## Calculated minimum optical phonon frequency, mean nearest-neighbour distance and formation energy for crystals of space group P3m1

For each of 6 crystals of space group P3m1, the table gives the minimum optical phonon frequency, mean nearest-neighbour distance and formation energy as calculated with PBE+D3(BJ) in the unnamed code.

```
crystal   min. optical phonon at Γ (cm⁻¹)  mean nearest-neighbour distance (Å)  formation energy (eV/atom)
AgSbCl4                                18                               2.6283                      -0.647
NbWTe2S2                               26                               2.5479                      -0.616
Cd2AsCl                                28                               2.6196                      -0.342
Cd2AsBr                                27                               2.6433                      -0.316
Cd2AsI                                 27                               2.6799                      -0.276
BiPTe2                                 22                               2.8849                       0.011
```

In this set, BiPTe2 has the highest formation energy and AgSbCl4 the lowest formation energy, with values of 0.011 eV/atom and -0.647 eV/atom. Crystals with a higher formation energy mostly have a larger mean nearest-neighbour distance as well. The tendency does not hold for NbWTe2S2 and AgSbCl4. With -0.616 eV/atom against -0.647 eV/atom, NbWTe2S2 has the higher formation energy, but its mean nearest-neighbour distance, 2.5479 Å, is smaller than that of AgSbCl4, 2.6283 Å. Along Cd2AsCl -0.342 eV/atom, Cd2AsBr -0.316 eV/atom, Cd2AsI -0.276 eV/atom, where one element moves down its group, the formation energy rises step by step.